Distance to the site's neighbours and change in volume per atom for a set of point defects in crystals that contain indium

For 12 point defects in crystals that contain indium we tabulate the distance to the site's neighbours and change in volume per atom. These are computed results, obtained with r2SCAN using the unnamed code.

```
crystal     crystal structure                                         defect  mean distance to neighbours (Å)  change in volume (%)
Ca2In8Ag               P4/mmm                     Zn-doped, cell of 44 atoms                            3.237                  -1.0
LiInTe2                 I-42d                     Pb-doped, cell of 32 atoms                            3.121                   4.3
InTe                rock salt                     Zn-doped, cell of 32 atoms                            2.986                  -1.3
In3Au2Sn                  R3m                     Bi-doped, cell of 24 atoms                            2.943                   1.1
GaInSb2                    Cm                     Al-doped, cell of 32 atoms                            2.909                   0.0
In2Ni3S2                 R-3m                     Cd-doped, cell of 28 atoms                            2.786                  -0.1
ScInPdPt                F-43m                     Ge-doped, cell of 32 atoms                            2.739                  -0.9
AlGa4InP6                  R3                     Pb-doped, cell of 24 atoms                            2.673                   3.7
In3AgP2Se2              P-4m2                     Cd-doped, cell of 32 atoms                            2.556                  -0.4
Ga2InSbAs2               Imm2  25% Si, −1% biaxial strain in the (001) plane                            2.460                  -0.1
InGaZnO4                  R3m                      P-doped, cell of 28 atoms                            2.392                   5.1
Ba2In2O5                 Ima2                     Zn-doped, cell of 36 atoms                            2.182                  -1.7
```

For the distance to the site's neighbours, the extremes are Zn-doped Ca2In8Ag (3.237 Å) and Zn-doped Ba2In2O5 (2.182 Å), the former being the largest and the latter the smallest. The distance to the site's neighbours and the change in volume per atom show no obvious connection across these crystals.